### Calculated band gaps, crystals of space group R3

For 13 crystals of space group R3 I ran SCAN calculations in GPAW. The table gives the resulting band gaps. Structural relaxation was done separately, with r2SCAN. The mean atomic mass column comes straight from the formula.

| crystal | band gap (eV) | mean atomic mass (u) |
|---|---|---|
| Ge7Te6Se | 0.54 | 97 |
| Ge5Sn3 | 0.00 | 90 |
| Si5Sn3 | 0.00 | 62 |
| ZnCdSn2O6 | 1.85 | 51 |
| Co4Si3Ge | 0.00 | 49 |
| AlIn3O6 | 2.33 | 47 |
| ZnCdGe2O6 | 2.52 | 42 |
| Y2AlInO6 | 4.44 | 42 |
| NaNb2AgO6 | 2.50 | 41 |
| Ge4P5N3 | 0.00 | 41 |
| Y3AlO6 | 5.20 | 39 |
| ZnCdSi2O6 | 3.57 | 33 |
| Sc3GaO6 | 4.89 | 30 |

The mean atomic mass and the band gap tend to move in opposite directions here. One exception: ZnCdSn2O6 has a higher mean atomic mass than Ge4P5N3, 51 u against 41 u, but its band gap is larger, 1.85 eV against 0.00 eV. I also find Ge7Te6Se and Co4Si3Ge out of line. With 97 u for Ge7Te6Se and 49 u for Co4Si3Ge, Ge7Te6Se has the higher mean atomic mass. Its band gap, 0.54 eV, is still larger than that of Co4Si3Ge, 0.00 eV. The band gap decreases steadily along ZnCdSi2O6 3.57 eV, ZnCdGe2O6 2.52 eV, ZnCdSn2O6 1.85 eV, where only one element changes, down its group. 8 crystals contain oxygen. Their band gap averages 3.41 eV, against 0.11 eV for the remaining ones.